This table collects our MACE-MPA-0 results for the mean nearest-neighbour distance and surface energy of 13 films with (010) faces. We run all calculations in MACE.

```
crystal         crystal structure    film  mean nearest-neighbour distance (Å)  surface energy (J/m²)
NbWMo(010)                   Fmm2  11.3 Å                                2.736                    2.8
WMo2(010)                    Fmmm  11.1 Å                                2.705                    2.9
WSiGe(010)                     Cm   9.2 Å                                2.582                    1.5
YTaSi2(010)                Pmc2_1  15.9 Å                                2.582                    1.6
Al3NiRu2(010)                Cmmm  18.5 Å                                2.538                    2.1
Co9Cu(010)                   Amm2  18.8 Å                                2.452                    2.7
Al3CoNi(010)                 Imm2   3.6 Å                                2.382                    1.6
HfTi3N4(010)                 C2/m   4.6 Å                                2.058                    2.8
Sc2AlInN4(010)                 Cm   6.3 Å                                2.002                    1.8
MgHf2O5(010)                 Cmcm  10.3 Å                                1.994                    1.5
MgZnO2(010)                Pmc2_1  17.0 Å                                1.959                    0.9
Y2HfGeO7(010)                  Cm   4.6 Å                                1.924                    1.3
SiC(010)                       Cm   7.0 Å                                1.718                    1.2
```

NbWMo(010) has the largest mean nearest-neighbour distance in the table, 2.736 Å, and SiC(010) has the smallest mean nearest-neighbour distance, 1.718 Å. Crystals with a higher surface energy mostly have a larger mean nearest-neighbour distance as well. HfTi3N4(010) and WSiGe(010) go against this tendency. The surface energy of HfTi3N4(010) is higher (2.8 J/m² against 1.5 J/m²), yet its mean nearest-neighbour distance is smaller (2.058 Å against 2.582 Å). The tendency fails for Co9Cu(010) and YTaSi2(010) too. Here Co9Cu(010) reaches the higher surface energy (2.7 J/m² against 1.6 J/m²), and yet the mean nearest-neighbour distance of Co9Cu(010) is smaller than that of YTaSi2(010), at 2.452 Å compared with 2.582 Å.